**Computed formation energy and minimum direct gap of crystals that contain tellurium**

Calculations with SCAN+rVV10 in VASP 6.6.1 supplied the formation energy and minimum direct gap shown for the 11 crystals that contain tellurium in this table. These results say nothing about whether each crystal can be made, and some of the structures exist only on paper.

| crystal | structure | formation energy (eV/atom) | minimum direct gap (eV) |
|---|---|---|---|
| GaBiTeO6 | P312 | −1.542 | 2.82 |
| ScSiTe3 | P-31m | −0.743 | 1.17 |
| Al3CuP2Te2 | P-4m2 | −0.513 | 0.79 |
| Al3CuAs2Te2 | P-4m2 | −0.455 | 0.99 |
| Sn4TeS7 | P3m1 | −0.431 | 1.06 |
| LiIn3Sb2Te2 | P-4m2 | −0.414 | 0.38 |
| KIn3Sb2Te2 | P-4m2 | −0.393 | 0.24 |
| NaIn3Sb2Te2 | P-4m2 | −0.380 | 0.29 |
| CdAg2SiTe4 | I-42m | −0.140 | 0.49 |
| SiTe2 | I-42d | −0.026 | 1.75 |
| Te2C | rutile | 1.226 | 1.17 |

The minimum direct gap ranges from 0.24 eV for KIn3Sb2Te2 to 2.82 eV for GaBiTeO6. No consistent pattern links the minimum direct gap to the formation energy among these crystals. Taking only the 3 crystals that contain indium, the minimum direct gap averages 0.30 eV, whereas the others average 1.28 eV. Going down the group, the minimum direct gap falls without interruption, as the series LiIn3Sb2Te2 0.38 eV, NaIn3Sb2Te2 0.29 eV, KIn3Sb2Te2 0.24 eV shows.